Below are 16 crystals that contain carbon with their mean nearest-neighbour distance and density, as calculated using MACE with MACE-MPA-0.

```
crystal,mean nearest-neighbour distance (Å),density (g/cm³)
Si7C (R3m),2.201,2.4
VMnAlC (P3m1),2.146,5.2
Mn6Zn2CN (P4/mmm),2.083,7.1
Nb2C (Pnnm),2.191,7.8
Si11C (Cm),2.230,2.4
Sr3Zr3In2C2 (P-4m2),2.594,5.5
CrFeB7C (Pm),1.753,4.6
TiMo3C4 (P-6m2),2.182,7.6
ZrTiC2 (R-3m),2.251,5.7
ZrAlC2 (P4/mmm),2.277,4.9
Nb4CN3 (Amm2),2.237,8.0
Ti6AlInC2 (P4/mmm),2.260,5.1
Ti2Ta2NbC5 (R3m),2.201,9.4
Cs2CO3 (P6_3/mcm),1.942,4.1
Zn6B2C3O3 (Pmm2),1.782,5.1
ZrTaAlC (P-3m1),2.391,8.3
```

No clear relation between density and mean nearest-neighbour distance shows up in this table. Averaged over the 3 crystals that contain niobium, the density is 8.4 g/cm³, against 5.2 g/cm³ for the rest.